Calculated values of substitution energy and maximum gap near the Fermi level: carbon-doped crystals

This entry collects substitution energy and maximum gap near the Fermi level for 17 carbon-doped crystals. The values come from r2SCAN calculations carried out in VASP.

\begin{tabular}{lrrrr}
\hline
crystal & crystal structure & defect & substitution energy (eV) & max. gap near the Fermi level (eV) \\
\hline
Ca2SnO4 & Pbam & C-doped, cell of 56 atoms & 8.8 & 1.677 \\
YN & P6\_3/mmc & C-doped, cell of 48 atoms & 4.2 & 0.547 \\
NaNO2 & Imm2 & C-doped, cell of 32 atoms & 2.9 & 2.715 \\
Hf3Ge3N8 & Imm2 & C-doped, cell of 28 atoms & 3.5 & 0.610 \\
Sc2InN3 & Immm & C-doped, cell of 30 atoms & 4.0 & 1.376 \\
Na4HgP2 & R-3m & C-doped, cell of 28 atoms & 4.7 & 0.639 \\
ZnS & wurtzite & C-doped, cell of 48 atoms & 6.7 & 1.459 \\
Si2SnN4 & Cc & C-doped, cell of 28 atoms & 2.8 & 1.564 \\
SrTiO3 & cubic perovskite & C-doped, cell of 40 atoms & 8.7 & 0.552 \\
AlGa3P4 & P-4m2 & C-doped, cell of 32 atoms & 3.0 & 1.734 \\
Si5Ge2 & Imm2 & C-doped, cell of 28 atoms & 1.3 & 0.208 \\
YScAlInN4 & Cm & C-doped, cell of 32 atoms & 3.7 & 0.776 \\
AlGa5N6 & R3 & C-doped, cell of 48 atoms & 3.9 & 2.391 \\
Sc2GaIn2N5 & Cm & C-doped, cell of 30 atoms & 3.4 & 1.530 \\
Y2PF3 & Cmmm & C-doped, cell of 24 atoms & 3.6 & 1.101 \\
AlBN2 & Pm & C-doped, cell of 32 atoms & 3.5 & 0.796 \\
B2PN & R3m & C-doped, cell of 28 atoms & -0.8 & 0.508 \\
\hline
\end{tabular}

Within this set, the maximum gap near the Fermi level and the substitution energy vary largely independently of each other. Crystals that contain gallium, of which there are 3, have a mean maximum gap near the Fermi level of 1.885 eV. The rest average 1.038 eV. The defects are neutral, and their energies are for atoms exchanged with the pure elements.